# Calculated distance to the site's neighbours and change in volume per atom of point defects in crystals that contain zinc

For 8 point defects in crystals that contain zinc, the distance to the site's neighbours and change in volume per atom were computed with MACE-MPA-0, using MACE. The results are given in the table.

| crystal | crystal structure | defect | mean distance to neighbours (Å) | change in volume (%) |
|---|---|---|---|---|
| ZnCdTe2 | R3m | 25% Mn | 2.7658 | 1.2 |
| ZnTe | zinc blende | 25% As | 2.5185 | -3.8 |
| ZnCu2GeS4 | Pmn2_1 | 25% Ga | 2.3534 | 0.0 |
| InGaZnO4 | R3m | 6.25% N | 2.1253 | 0.5 |
| MgZnO2 | P-6m2 | 12.5% N | 2.0475 | 0.6 |
| Mg2Zn3O5 | Cm | Fe-doped, cell of 30 atoms | 2.0422 | 0.6 |
| MgZn5O6 | P-3m1 | 20% Al | 2.0071 | 7.7 |
| ZnS | wurtzite | B-doped, cell of 36 atoms | 1.9793 | -3.1 |

Knowing the distance to the site's neighbours of a crystal in this table tells you little about its change in volume per atom. With distances to the site's neighbours of 2.0071 Å and 1.9793 Å, MgZn5O6 with 20% Al and B-doped ZnS are hardly different in this respect. Their changes in volume per atom, 7.7 % and -3.1 %, are clearly apart.